Below, the formation energies of 10 crystals that contain niobium are shown. These values were obtained from PBE calculations in CP2K. The mean atomic mass was not calculated here. It is given by the chemical formula alone.

```
crystal	structure	mean atomic mass (u)	formation energy (eV/atom)
Na2TaNbO6	R-3	41.6	-2.5993
NbAl10Co	R-3	35.1	-0.1592
HfNbGe2	P4/mmm	104.2	-0.3339
ZrHfNb2O8	C222	48.6	-2.9019
TaNb3As3P	P1	89.4	-0.7296
HfNb3Se8	Cmmm	90.7	-0.7751
K6NbPSe8	R3	61.9	-0.9974
NbV3	Fm-3m	61.4	0.0459
Ti3NbGe4	Pmmm	65.9	-0.4170
TiNb3Ru5Mo	Pm	92.8	-0.2416
```

Of all entries, the formation energy of NbV3 is highest (0.0459 eV/atom). That of ZrHfNb2O8 is lowest (-2.9019 eV/atom). No clear tendency links the mean atomic mass to the formation energy in these data.